We have now completed MACE-MPA-0 calculations in MACE for 10 point defects in crystals that contain sulfur, and the table below gives the resulting distance to the site's neighbours and change in volume per atom for each of them.

\begin{tabular}{lrrrr}
\hline
crystal & crystal structure & defect & mean distance to neighbours (Å) & change in volume (\%) \\
\hline
Ti3SeS2 & P-6m2 & 16.7\% V & 2.475 & -1.23 \\
ZnCu2GeS4 & Pmn2\_1 & 12.5\% Ga & 2.354 & -0.01 \\
Co3S4 & Fd-3m & 6.25\% P & 2.210 & 0.24 \\
Mg2CdSe2S & Cmc2\_1 & 8.33\% As & 2.562 & 0.72 \\
ZnS & R3m & Se-doped, cell of 40 atoms & 2.442 & 0.86 \\
Zn2SeS & P3m1 & 11.1\% I, +1\% biaxial strain in the (0001) plane & 2.789 & 0.95 \\
CuInS2 & I-42d & Te-doped, cell of 32 atoms & 2.757 & 1.03 \\
Cd2SeS & R-3m & 25\% As & 2.840 & 1.06 \\
HgS & P3\_221 & Bi-doped, cell of 24 atoms & 2.746 & 1.66 \\
NiS & R3m & 16.7\% Cl & 2.608 & 3.38 \\
\hline
\end{tabular}

There is a general tendency for the distance to the site's neighbours to be larger where the change in volume per atom is larger, even if not every crystal follows it. The comparison between NiS with 16.7% Cl and Zn2SeS with 11.1% I runs the other way. Although the change in volume per atom of NiS with 16.7% Cl is larger, at 3.38 % against 0.95 %, its distance to the site's neighbours is smaller, at 2.608 Å against 2.789 Å. A further exception appears in the comparison of Co3S4 with 6.25% P with Ti3SeS2 with 16.7% V, where the larger change in volume per atom belongs to Co3S4 with 6.25% P (0.24 % as opposed to -1.23 %) even though the distance to the site's neighbours of Co3S4 with 6.25% P, 2.210 Å, is smaller than that of Ti3SeS2 with 16.7% V, 2.475 Å. Of all the entries, NiS with 16.7% Cl shows the largest change in volume per atom, namely 3.38 %, and Ti3SeS2 with 16.7% V the smallest, namely -1.23 %.